## Computed Fermi velocity and density of states near the Fermi level across crystals that contain barium

The table lists the Fermi velocity and density of states near the Fermi level of 8 crystals that contain barium, calculated with PBEsol in FLEUR. The crystal structures had been relaxed beforehand with r2SCAN. The mean atomic mass is fixed by the formula and does not depend on the calculations.

```
crystal            mean Fermi velocity (×10⁵ m/s)  DOS within 0.2 eV of the Fermi level (states/eV per atom)  mean atomic mass (u)
BaNiIr2 (R3m)                                1.10                                                        1.0                   145
BaZn2Ni (R3m)                                4.52                                                        0.7                    82
Ba2N (R-3m)                                  2.76                                                        0.6                    96
BaNiCu2 (R3m)                                4.65                                                        0.6                    81
BaAlSi (P-6m2)                               4.35                                                        0.6                    64
BaAlGe (P-6m2)                               4.50                                                        0.6                    79
BaAlSn (P-6m2)                               4.89                                                        0.5                    94
BaSi2 (CdI2 type)                            5.69                                                        0.3                    64
```

Of all the entries, BaSi2 has the highest Fermi velocity, at 5.69 ×10⁵ m/s. The lowest Fermi velocity, 1.10 ×10⁵ m/s, is found for BaNiIr2. On the whole, the Fermi velocity falls as the density of states near the Fermi level rises. BaZn2Ni and Ba2N run against this: BaZn2Ni has the higher density of states near the Fermi level (0.7 states/eV per atom against 0.6 states/eV per atom), yet its Fermi velocity is higher, 4.52 ×10⁵ m/s against 2.76 ×10⁵ m/s. With one element replaced by the next one down its group each time, the Fermi velocity rises throughout: BaAlSi 4.35 ×10⁵ m/s, BaAlGe 4.50 ×10⁵ m/s, BaAlSn 4.89 ×10⁵ m/s.